For 9 point defects in crystals that contain mercury, the density of states near the Fermi level and defect formation energy were computed at the PBE level with Quantum ESPRESSO 7.5. The values are given in the table.

\begin{tabular}{lrrrr}
\hline
crystal & crystal structure & defect & DOS within 0.4 eV of the Fermi level (states/eV per atom) & defect formation energy (eV) \\
\hline
Ti3Hg & Pm-3n & Ti vacancy, cell of 31 atoms & 1.25 & 2.39 \\
Hg2PBr & R3m & Br vacancy, cell of 27 atoms & 0.18 & 2.09 \\
Zr4CuHg & P4/mmm & Cu vacancy, cell of 23 atoms & 0.86 & 1.05 \\
Hg4Pt & Im-3m & Hg vacancy, cell of 24 atoms & 0.26 & 0.85 \\
BaHg & CsCl type & Ba vacancy, cell of 31 atoms & 0.85 & 0.59 \\
Hg & P6/mmm & O interstitial, cell of 28 atoms & 0.19 & 0.45 \\
MgHg2 & I4/mmm & Hg vacancy, cell of 26 atoms & 0.35 & 0.28 \\
MnHg & CsCl type & Mn vacancy, cell of 31 atoms & 0.62 & 0.24 \\
LiHg3 & P6\_3/mmc & Li-on-Hg antisite, cell of 24 atoms & 0.31 & -0.76 \\
\hline
\end{tabular}

We found no systematic connection between the density of states near the Fermi level and the defect formation energy here. Of the crystals listed, the Ti vacancy in Ti3Hg had the highest defect formation energy (2.39 eV) and the Li-on-Hg antisite in LiHg3 the lowest (-0.76 eV). Only neutral defects were considered, with energies referenced to atoms exchanged with the pure elements.